### Density of states at the Fermi level and maximum atomic spin moment of crystals of three elements

In the table, 9 crystals of three elements are given with their density of states at the Fermi level and maximum atomic spin moment, which were obtained from r2SCAN calculations in VASP. The calculations were done on structures that had previously been relaxed with PBEsol. Unlike the other columns, the mean atomic mass follows directly from the formula.

| crystal | DOS at the Fermi level (states/eV per atom) | max. spin moment of an atom (μB) | mean atomic mass (u) |
|---|---|---|---|
| Fe3NiP (Pm-3m) | 1.12 | 2.553 | 51.4 |
| Fe3NiO (Pm-3m) | 0.77 | 2.572 | 48.4 |
| Fe3NiN (Pm-3m) | 0.70 | 2.669 | 48.0 |
| Fe3NiC (Pm-3m) | 0.68 | 2.592 | 47.6 |
| TiV3O6 (R3) | 0.67 | 1.885 | 29.7 |
| FeIr3Sn4 (R3) | 0.47 | 2.199 | 138.4 |
| MnCoSb4 (P2/m) | 0.34 | 2.731 | 100.2 |
| TiCr3O6 (R3) | 0.24 | 2.815 | 30.0 |
| FeCoSb4 (P2/m) | 0.14 | 0.813 | 100.3 |

When the mean atomic mass and the density of states at the Fermi level are compared across the table, no consistent relation is found.